We start from a table of 9 crystals of space group I4/mmm. For each one it gives the formation energy and volume per atom, as calculated with PBEsol in VASP 6.6.1.

```
crystal	formation energy (eV/atom)	volume per atom (Å³)
Cs2CaCl4	-2.25	34.53
In3Sn	0.00	25.87
Zr2Pb3S7	-0.87	24.48
Zn3Br4F2	-1.25	23.98
Zr4P4C	-0.52	23.63
Nb4WMo3	-0.11	16.34
V7Cu	0.04	12.78
Sr4Ti2TaNbO12	-3.16	12.47
Zr2HfCN2	-1.69	11.96
```

The formation energy ranges from -3.16 eV/atom for Sr4Ti2TaNbO12 up to 0.04 eV/atom for V7Cu. The formation energy does not follow the volume per atom in any clear way for these crystals.